We compute the mean nearest-neighbour distance, density and formation energy of 11 crystals of space group I4/mmm with PBEsol, using VASP, and collect the results in the table below. The mean atomic mass does not come from the calculations but follows directly from the formula.

| crystal | mean nearest-neighbour distance (Å) | mean atomic mass (u) | density (g/cm³) | formation energy (eV/atom) |
|---|---|---|---|---|
| TiRu2CN2 | 2.071 | 48.3 | 8.363 | 0.022 |
| Fe12CoNiPt2 | 2.457 | 73.6 | 10.373 | -0.006 |
| Rb3CrH6 | 2.048 | 31.4 | 3.133 | -0.125 |
| Hg4Pd5 | 2.760 | 148.3 | 14.485 | -0.153 |
| Pb4Bi2O | 2.742 | 180.4 | 10.508 | -0.243 |
| Al2Ni2Cu | 2.439 | 47.0 | 6.548 | -0.403 |
| LaNi2As2 | 2.520 | 81.2 | 8.056 | -0.887 |
| HfTi6N7 | 2.090 | 40.3 | 6.920 | -1.940 |
| Ba4BiSb2AsO12 | 2.184 | 63.4 | 7.152 | -2.102 |
| Sr2VO4 | 2.085 | 41.5 | 5.347 | -2.892 |
| Ca2ZrO4 | 2.083 | 33.6 | 3.921 | -3.162 |

The mean nearest-neighbour distance and the mean atomic mass follow a common trend: where the mean nearest-neighbour distance is larger, the mean atomic mass is usually higher too. The trend does not hold for HfTi6N7 and TiRu2CN2. Although the mean nearest-neighbour distance of HfTi6N7 is larger (2.090 Å against 2.071 Å), its mean atomic mass is lower (40.3 u against 48.3 u). The table spans mean nearest-neighbour distance values between 2.048 Å, for Rb3CrH6, and 2.760 Å, for Hg4Pd5.